Crystals that contain indium: density and density of states near the Fermi level

Table 1 lists the density and density of states near the Fermi level of 11 crystals that contain indium, calculated at the PBEsol level with VASP.

```
crystal,structure,density (g/cm³),DOS within 0.2 eV of the Fermi level (states/eV per atom)
Y3InP4,Pm-3m,4.781,0.223
InSbSe3,R3m,6.482,0.415
Nb6InSn,Pm-3,9.043,1.473
AlInSbN,P3m1,5.393,0.241
TiInCu2,Heusler,8.213,0.482
LiIn7,P-6m2,6.889,0.416
InNiCuSn,F-43m,8.648,0.501
In2PF,P4/nmm,5.572,0.210
InNi2Au2,P3m1,13.463,0.987
In3Ag3Sn2,Pm,8.232,0.371
BaInAg2,R-3m,6.960,0.624
```

With few exceptions, the density is higher where the density of states near the Fermi level is higher. One departure from this trend involves LiIn7 and In3Ag3Sn2: although the density of states near the Fermi level of LiIn7 is higher (0.416 states/eV per atom versus 0.371 states/eV per atom), its density, 6.889 g/cm³, is lower than that of In3Ag3Sn2, 8.232 g/cm³. InNi2Au2 shows the highest density in the set, 13.463 g/cm³, and Y3InP4 the lowest, 4.781 g/cm³.